**Computed elastic constant C11 and minimum direct gap for a set of crystals of space group I4/mmm**

For 9 crystals of space group I4/mmm, the elastic constant C11 and minimum direct gap were calculated with PBEsol, using Quantum ESPRESSO. The results are given in the table below.

```
crystal    C11 (GPa)  minimum direct gap (eV)
Al2GaN3        574.6                      3.5
Sc3AlN4        408.0                      0.3
Sc2AlInN4      366.2                      0.8
Sr2TiO4        264.8                      2.1
Zr2N2O         189.8                      1.9
Sr2ZnN2        127.5                      0.8
InO            111.7                      0.6
MgC2           103.4                      3.3
Li2SiN2         62.7                      1.6
```

At the upper end of the minimum direct gap values is Al2GaN3, with 3.5 eV. At the lower end is Sc3AlN4, with 0.3 eV. The elastic constant C11 does not follow the minimum direct gap in any clear way across this set.